For 8 crystals of space group P4/nmm, we calculated the density, mean nearest-neighbour distance and formation energy with PET-OMat-S, using UPET. The results are collected in the table that follows. Unlike the other columns, the mean atomic mass requires no calculation of the crystal. The formula alone fixes it.

```
crystal  density (g/cm³)  mean nearest-neighbour distance (Å)  formation energy (eV/atom)  mean atomic mass (u)
CoRh              10.670                                 2.53                       0.052                 80.92
LaS2               4.966                                 2.92                      -1.786                 67.68
TiAl               3.738                                 2.83                      -0.187                 37.42
SrIBr              4.157                                 3.34                      -2.016                 98.14
NiIrGe            13.244                                 2.40                      -0.164                107.85
TaMnP             11.114                                 2.43                      -0.729                 88.95
ZrVSi              5.736                                 2.62                      -0.755                 56.75
MgMnSb2            6.065                                 2.88                      -0.002                 80.69
```

The density ranges from 3.738 g/cm³ for TiAl up to 13.244 g/cm³ for NiIrGe. There is a general tendency in the table for a larger mean nearest-neighbour distance to go along with a lower density. One exception is LaS2. Its mean nearest-neighbour distance of 2.92 Å is larger than the 2.83 Å of TiAl, but its density, at 4.966 g/cm³, is higher than that of TiAl, at 3.738 g/cm³.